The table below lists the minimum direct gaps of 18 crystals that contain silicon, calculated with LDA in Quantum ESPRESSO. The crystal structures used in these calculations had previously been relaxed with PBEsol. The mean atomic mass given in the table is not a calculated quantity. It follows directly from the chemical formula.

| crystal | mean atomic mass (u) | minimum direct gap (eV) |
|---|---|---|
| Si3Ge (P2_1/m) | 39 | 0.2 |
| SiSn (R3m) | 73 | 0.3 |
| NiSi3P4 (I-42m) | 33 | 0.5 |
| Si5Ge (Imm2) | 36 | 0.9 |
| TiSi3C4 (P-4m2) | 23 | 1.3 |
| SiSn6O8 (P6_3mc) | 58 | 1.7 |
| HfSi2GeO8 (Pm) | 36 | 2.0 |
| Si2GeSnO8 (Imm2) | 31 | 2.6 |
| SiBi12O20 (I23) | 87 | 2.6 |
| Hf2SiGeO8 (Cmm2) | 49 | 2.7 |
| Si4SnC5 (R3m) | 29 | 2.7 |
| LiSiBS4 (I-4) | 25 | 2.8 |
| Si2SnO6 (C2) | 30 | 3.4 |
| SiGeN2O (P2_1) | 29 | 3.8 |
| Si3GeO8 (C2/m) | 24 | 3.8 |
| SiO2 (C2) | 20 | 5.6 |
| SiO2 (I4_1/amd) | 20 | 6.8 |
| LiSiBO4 (I-4) | 16 | 7.0 |

Crystals with a higher mean atomic mass tend to have a smaller minimum direct gap, although the trend is not without exceptions. One departure from the trend concerns SiBi12O20 and NiSi3P4. With 87 u against 33 u, SiBi12O20 has the higher mean atomic mass, but its minimum direct gap (2.6 eV) is larger than that of NiSi3P4 (0.5 eV). Taking separately the 11 crystals that contain oxygen, one finds a mean minimum direct gap of 3.8 eV for them and of 1.2 eV for the rest.